Data for crystals of space group P2/m that contain nitrogen: mean nearest-neighbour distance, lattice parameter b and density

In the table below, 8 crystals of space group P2/m that contain nitrogen are listed together with their mean nearest-neighbour distance, lattice parameter b and density, which were calculated with PBE using Quantum ESPRESSO 7.5. It should be noted that the mean atomic mass is taken from the formula rather than from the calculations.

```
crystal   mean nearest-neighbour distance (Å)  b (Å)  mean atomic mass (u)  density (g/cm³)
TiNbN2                                   2.14   3.05                    42              6.9
TiMo3N4                                  2.16   2.86                    49              8.2
ZrMo3N4                                  2.19   2.93                    54              8.5
TaMo3N4                                  2.19   2.89                    66             10.6
HfMo3N4                                  2.19   2.93                    65             10.3
Ta3WN4                                   2.22   2.91                    98             15.2
YSc4GaN6                                 2.24   3.22                    35              4.9
YSc2InN4                                 2.30   3.31                    44              5.7
```

In this set, the lattice parameter b is largest for YSc2InN4 and smallest for TiMo3N4, with values of 3.31 Å and 2.86 Å. A higher density tends to go with a smaller lattice parameter b in this table. This does not hold for HfMo3N4 and TiMo3N4. The density of HfMo3N4 is higher (10.3 g/cm³ against 8.2 g/cm³), but its lattice parameter b is larger (2.93 Å against 2.86 Å). The mean lattice parameter b is 2.90 Å among the 4 crystals that contain molybdenum and 3.12 Å among those that do not.